The net spin moment per atom and degree of spin polarisation near the Fermi level of 13 crystals that contain cobalt were computed with r2SCAN in VASP 6.6.1. The table collects the results. The mean atomic mass is not a calculated result. It follows from the formula.

<table>
<tr><th>crystal</th><th>net moment per atom (μB)</th><th>degree of spin polarisation (%)</th><th>mean atomic mass (u)</th></tr>
<tr><td>NbCo4W (F-43m)</td><td>1.2</td><td>5.07</td><td>85.4</td></tr>
<tr><td>Co2Ru (I4/mcm)</td><td>1.4</td><td>9.65</td><td>73.0</td></tr>
<tr><td>CoW (R-3m)</td><td>0.8</td><td>10.02</td><td>121.4</td></tr>
<tr><td>CoGe (P2_13)</td><td>0.5</td><td>13.34</td><td>65.8</td></tr>
<tr><td>NbCo2Pt (Heusler)</td><td>0.9</td><td>16.27</td><td>101.5</td></tr>
<tr><td>AlCo3 (Cu3Au type)</td><td>1.1</td><td>36.86</td><td>50.9</td></tr>
<tr><td>Co2NiGe (Heusler)</td><td>0.9</td><td>52.48</td><td>62.3</td></tr>
<tr><td>CoH (rock salt)</td><td>0.7</td><td>58.95</td><td>30.0</td></tr>
<tr><td>CoRuSiGe (Pmn2_1)</td><td>0.2</td><td>59.38</td><td>65.2</td></tr>
<tr><td>Co3Pd2Pt2 (I4/mmm)</td><td>1.0</td><td>59.77</td><td>111.4</td></tr>
<tr><td>Co5PtSi3 (Amm2)</td><td>0.6</td><td>65.58</td><td>63.8</td></tr>
<tr><td>Co7Ni (Pmm2)</td><td>1.6</td><td>69.49</td><td>58.9</td></tr>
<tr><td>MnCo2Se4 (C2/m)</td><td>0.7</td><td>97.74</td><td>69.8</td></tr>
</table>

Of all entries, Co7Ni has the largest net spin moment per atom (1.6 μB). CoRuSiGe has the smallest (0.2 μB). No clear relation between the degree of spin polarisation near the Fermi level and the net spin moment per atom is apparent in these data. Crystals that contain germanium (3 of them) have a mean net spin moment per atom of 0.5 μB, compared with 1.0 μB for the others. CoRuSiGe and Co3Pd2Pt2 are close in degree of spin polarisation near the Fermi level (59.38 %, 59.77 %) but not in net spin moment per atom (0.2 μB, 1.0 μB).